For 14 crystals that contain molybdenum, the table gives heat capacity at 300 K and formation energy as calculated with PBEsol in VASP.

| crystal | structure | isobaric heat capacity at 300 K (J/(K·mol of atoms)) | formation energy (eV/atom) |
|---|---|---|---|
| NbMo3 | Cmmm | 23.7 | -0.0590 |
| TiNbMo2 | Cmmm | 24.2 | -0.0833 |
| TaRuWMo | F-43m | 24.5 | -0.0900 |
| TaW2Mo | F-43m | 23.9 | -0.1133 |
| TaNbMo2 | Heusler | 23.9 | -0.1599 |
| TiMo2 | I4/mmm | 23.7 | -0.1663 |
| HfMo2 | cubic Laves | 24.1 | -0.1671 |
| Mo3Ge | Pm-3n | 23.6 | -0.1992 |
| Al5Mo | P6_322 | 22.4 | -0.2414 |
| MoAs | I4_1md | 23.6 | -0.2517 |
| MoSiAs | P4/nmm | 23.1 | -0.3364 |
| NbMo2B6 | R-3m | 17.0 | -0.5010 |
| MoB | I4_1/amd | 18.7 | -0.5657 |
| MoSi2 | P6_222 | 21.3 | -0.5759 |

In most cases, the heat capacity at 300 K is higher where the formation energy is higher. NbMo3 runs against this: its formation energy is higher than that of HfMo2 (-0.0590 eV/atom against -0.1671 eV/atom), yet its heat capacity at 300 K, 23.7 J/(K·mol of atoms), is lower than the 24.1 J/(K·mol of atoms) of HfMo2. NbMo2B6 and MoSi2 also go against the tendency. The formation energy of NbMo2B6 is higher, -0.5010 eV/atom compared with -0.5759 eV/atom, but the heat capacity at 300 K of NbMo2B6 is lower, 17.0 J/(K·mol of atoms) compared with 21.3 J/(K·mol of atoms). Looking at the heat capacity at 300 K alone, the range runs from 17.0 J/(K·mol of atoms) for NbMo2B6 to 24.5 J/(K·mol of atoms) for TaRuWMo.